We calculated the density of states near the Fermi level and work function of 13 films with (11-20) faces that contain copper. The method was PBEsol, and the program was GPAW. The results fill the table below.

| crystal | crystal structure | film | DOS within 0.2 eV of the Fermi level (states/eV per atom) | work function (eV) |
|---|---|---|---|---|
| Nb2CoCuSn2(11-20) | P3m1 | 6.5 Å | 0.803 | 4.514 |
| Cu2Ag(11-20) | P-3m1 | 5.4 Å | 0.412 | 4.402 |
| CdCuS2(11-20) | P3m1 | 5.7 Å | 0.825 | 5.617 |
| CoCuSi4(11-20) | R-3m | 7.7 Å | 0.321 | 4.647 |
| AlCuAg(11-20) | P3m1 | 5.6 Å | 0.385 | 4.186 |
| Ni3Cu2Ru(11-20) | – | 7 Å, Ru at the surface | 1.260 | 4.589 |
| AlCu(11-20) | WC type | 13.8 Å | 0.250 | 4.160 |
| InCuAgSn(11-20) | P3m1 | 6.4 Å | 0.399 | 4.266 |
| CoCuSbAs(11-20) | P3m1 | 7.6 Å | 0.529 | 4.697 |
| ZnCuSe2(11-20) | R3m | 7.8 Å | 0.555 | 5.574 |
| La3Cu4Hg2(11-20) | – | 8 Å, Cu at the surface | 0.996 | 3.272 |
| Ni3Cu2Pt(11-20) | – | 7 Å, Pt at the surface | 1.289 | 5.074 |
| Al2CuSiN4(11-20) | P-6m2 | 7.9 Å | 0.182 | 5.123 |

The density of states near the Fermi level ranges from 0.182 states/eV per atom for Al2CuSiN4(11-20) up to 1.289 states/eV per atom for Ni3Cu2Pt(11-20). There is no obvious pattern between the work function and the density of states near the Fermi level in these data.